# Computed defect formation energy and maximum shift of a host atom for point defects in crystals that contain magnesium

Using PBEsol in VASP, we computed the defect formation energy and maximum shift of a host atom of 19 point defects in crystals that contain magnesium. The table summarizes what came out.

```
crystal      crystal structure                                             defect  defect formation energy (eV)  max. shift of a host atom (Å)
MgZn4Cd3O8                P3m1  Mg-on-Zn antisite (site 2 of 2), cell of 32 atoms                        −2.466                           0.02
Li6MgCl8                 Fm-3m         Cl vacancy (6-fold site), cell of 29 atoms                         4.613                           0.02
MgZnO2                    P3m1                Mg-on-Zn antisite, cell of 36 atoms                        −2.433                           0.03
Mg                         hcp                   H interstitial, cell of 37 atoms                         0.018                           0.06
MgGa2GeN4                 Pmm2                Ge-on-Ga antisite, cell of 32 atoms                         1.684                           0.07
MgBC                     P-6m2                  C-on-B antisite, cell of 36 atoms                         2.295                           0.09
Mg2Zn3S5                   R3m  Mg-on-Zn antisite (site 3 of 3), cell of 30 atoms                        −1.183                           0.09
Mg3Zn5Se4S4                 Pm         Zn vacancy (site 4 of 5), cell of 31 atoms                         3.876                           0.11
MgTa2O6               P4_2/mnm                       Mg vacancy, cell of 35 atoms                         9.089                           0.14
MgTiAl2O6                P-3m1         O vacancy (next to 1 Al), cell of 39 atoms                         5.381                           0.18
Mg3Zn4SeS6                  Cm         Mg vacancy (site 1 of 3), cell of 27 atoms                         5.674                           0.18
MgZnCdO3                Cmc2_1                Zn-on-Cd antisite, cell of 24 atoms                        −0.790                           0.23
MgCuSi                   P-62m                       Mg vacancy, cell of 26 atoms                         1.512                           0.34
MgAl2C2                  P-3m1                 C-on-Al antisite, cell of 30 atoms                         4.101                           0.41
LiMgN                     Pnma                       Li vacancy, cell of 23 atoms                         1.951                           0.43
MgTi4O8                   R-3m         Ti vacancy (site 1 of 2), cell of 25 atoms                         4.360                           0.61
MgSc2Ga2                P4/mbm                  Ga interstitial, cell of 31 atoms                         0.485                           0.68
MgZn2CdO4                 P3m1                   O interstitial, cell of 33 atoms                         1.425                           1.00
Mg2ZnHg2Te5                 Cm                  Mg interstitial, cell of 31 atoms                        −0.398                           2.67
```

The maximum shift of a host atom and the defect formation energy of these crystals do not follow each other in any clear way. All defects here are neutral. Their energies refer to atoms exchanged with the pure elements.